Here are 15 point defects in crystals that contain zinc, each with its distance to the site's neighbours and change in volume per atom as calculated using SevenNet-l3i5+D3(BJ) in SevenNet 0.13.0.

```
crystal,crystal structure,defect,mean distance to neighbours (Å),change in volume (%)
MgZnCdO3,Cm,25% La,2.2768,4.86
Cu2ZnSnS4,I-42m,"Co-doped, cell of 32 atoms",2.2353,0.15
Zn4Hg4SeS7,P3m1,4.76% Bi,2.7893,1.26
Zn2SeS,R3m,"As-doped, cell of 28 atoms",2.3578,-0.19
ZnGa2S4,P-42m,"As-doped, cell of 28 atoms",2.3758,0.60
MgZn3O4,I-42m,"Ga-doped, cell of 32 atoms",1.8922,0.12
ZnSe,wurtzite,"As-doped, +0.75% biaxial strain in the (0001) plane, cell of 36 atoms",2.3777,-0.03
ZnGeN2,P3m1,"O-doped, cell of 36 atoms",2.0253,0.70
ZnSe2,Pa-3,"Br-doped, cell of 24 atoms",2.7243,0.70
MgZnGe2O6,R3,"N-doped, cell of 40 atoms",1.9568,0.66
Zn5SeS4,R3m,25% Cl,2.5132,4.25
ZnBeO2,I-42d,"Bi-doped, cell of 32 atoms",2.2233,3.59
MgZnCd2O4,Pm,6.25% As,2.4356,3.98
MgZnSe2,Cm,"Al-doped, +0.8% biaxial strain in the (10-10) plane, cell of 32 atoms",2.4449,0.07
MgZn2CdS4,Amm2,"Bi-doped, cell of 32 atoms",2.7258,2.29
```

As far as this table goes, the change in volume per atom and the distance to the site's neighbours seem to be unrelated. No crystal in the table has a change in volume per atom above that of MgZnCdO3 with 25% La, which comes to 4.86 %, and none falls below that of As-doped Zn2SeS, at -0.19 %. A mean change in volume per atom of 3.71 % for the 3 crystals that contain cadmium compares with 0.99 % for all the others.